This brief covers 14 crystals of space group P3m1. Their maximum zone-centre phonon frequency without LO shift, lattice parameter a and density, as listed in the table, were calculated with PET-OMAD-S+D3(BJ) in UPET.

| crystal | max. phonon at Γ, no LO shift (cm⁻¹) | a (Å) | density (g/cm³) |
|---|---|---|---|
| Zn5PbTe3Se3 | 228 | 4.0723 | 6.105 |
| Zn5HgTe3Se3 | 238 | 4.1137 | 6.305 |
| MgCd5Se6 | 301 | 4.2415 | 5.447 |
| Zn2Cd4Se3S3 | 315 | 4.0404 | 5.329 |
| GaInSbP | 337 | 4.1732 | 5.388 |
| AlGa2As3 | 369 | 3.9685 | 4.900 |
| MgCd5S6 | 375 | 4.0681 | 4.551 |
| Al2SbP | 415 | 4.0413 | 3.614 |
| Al2Ga5InS8 | 451 | 3.5628 | 3.870 |
| LaYO3 | 465 | 3.7491 | 6.303 |
| Zn3CdO4 | 584 | 3.2683 | 6.167 |
| Hf2Si3C5 | 894 | 3.2334 | 6.809 |
| HfSi5C6 | 901 | 3.1236 | 4.913 |
| Si5PbC6 | 915 | 3.1523 | 5.148 |

The table shows lattice parameter a and maximum zone-centre phonon frequency without LO shift moving in opposite directions: where the lattice parameter a is larger, the maximum zone-centre phonon frequency without LO shift is mostly lower. MgCd5Se6 and Zn5PbTe3Se3 run against this tendency. The lattice parameter a of MgCd5Se6 is larger (4.2415 Å against 4.0723 Å), yet its maximum zone-centre phonon frequency without LO shift is higher (301 cm⁻¹ against 228 cm⁻¹).